**Screening results: maximum atomic spin moment and mean nearest-neighbour distance for crystals of four elements**

Using VASP with PBEsol, we computed the maximum atomic spin moment and mean nearest-neighbour distance for a set of 13 crystals of four elements, listed in the table that follows. Mean atomic masses are included for reference. They come from the formulas, not from the calculations.

| crystal | max. spin moment of an atom (μB) | mean atomic mass (u) | mean nearest-neighbour distance (Å) |
|---|---|---|---|
| Ti2Cr2CN3 (Cmm2) | 2.049 | 32 | 2.0432 |
| Na2Mn2AsP (P4mm) | 1.571 | 44 | 2.5006 |
| MnCrCoRh (P4/mmm) | 3.171 | 67 | 2.5079 |
| ScAl2FeO6 (P-3m1) | 4.060 | 25 | 1.9041 |
| Ba2MnWO6 (Fm-3m) | 4.359 | 61 | 2.1484 |
| MnNiPdGe (F-43m) | 3.569 | 73 | 2.5729 |
| KCeCo2O6 (P4/mmm) | 1.331 | 39 | 2.0068 |
| MnCoAs2P2 (P2) | 0.613 | 54 | 2.2686 |
| Ba2SrRuSe6 (R-3) | 1.103 | 94 | 2.6783 |
| Cr2CoNiO8 (C2/m) | 1.246 | 29 | 1.7054 |
| Fe2CoPdB2 (Pma2) | 2.220 | 50 | 2.1455 |
| Al2Co3GeO8 (Imm2) | 2.397 | 31 | 1.8664 |
| Ti3Co2PdGe3 (Amm2) | 0.221 | 65 | 2.4440 |

Sorting the table by mean nearest-neighbour distance shows that the mean atomic mass mostly increases along with it, in the sense that a larger mean nearest-neighbour distance tends to go with a higher mean atomic mass. Compare Na2Mn2AsP with Ba2MnWO6: the mean nearest-neighbour distance is larger for Na2Mn2AsP (2.5006 Å against 2.1484 Å), while the mean atomic mass is lower (44 u against 61 u). Ba2SrRuSe6 stands out with the largest mean nearest-neighbour distance in the table (2.6783 Å), and Cr2CoNiO8 has the smallest mean nearest-neighbour distance (1.7054 Å).